### Change in volume per atom and distance to the site's neighbours for titanium-doped crystals that contain oxygen: calculated values

For 6 titanium-doped crystals that contain oxygen, we calculated change in volume per atom and distance to the site's neighbours with PET-OMat-S as implemented in UPET, and the results are collected below.

| crystal | crystal structure | defect | change in volume (%) | mean distance to neighbours (Å) |
|---|---|---|---|---|
| LuAlO3 | R3m | Ti-doped, cell of 35 atoms | −2.11 | 2.051 |
| YSc3O6 | R3 | Ti-doped, cell of 40 atoms | −0.52 | 2.027 |
| LiTa2AgO6 | R3 | Ti-doped, cell of 40 atoms | −0.83 | 2.017 |
| NbMnO4 | Cmmm | Ti-doped, cell of 24 atoms | −0.90 | 1.953 |
| LaVO4 | P2_1/c | Ti-doped, cell of 24 atoms | 0.83 | 1.825 |
| Sr3V2O8 | R-3m | Ti-doped, cell of 26 atoms | 0.99 | 1.818 |

As a rule, crystals with a larger distance to the site's neighbours here have a smaller change in volume per atom, though not every pair follows it. The tendency does not hold for Ti-doped YSc3O6 compared with Ti-doped NbMnO4. Although the distance to the site's neighbours of Ti-doped YSc3O6 is larger, at 2.027 Å against 1.953 Å, its change in volume per atom of −0.52 % is larger than the −0.90 % of Ti-doped NbMnO4. For the distance to the site's neighbours, the extremes are Ti-doped LuAlO3 (2.051 Å) and Ti-doped Sr3V2O8 (1.818 Å).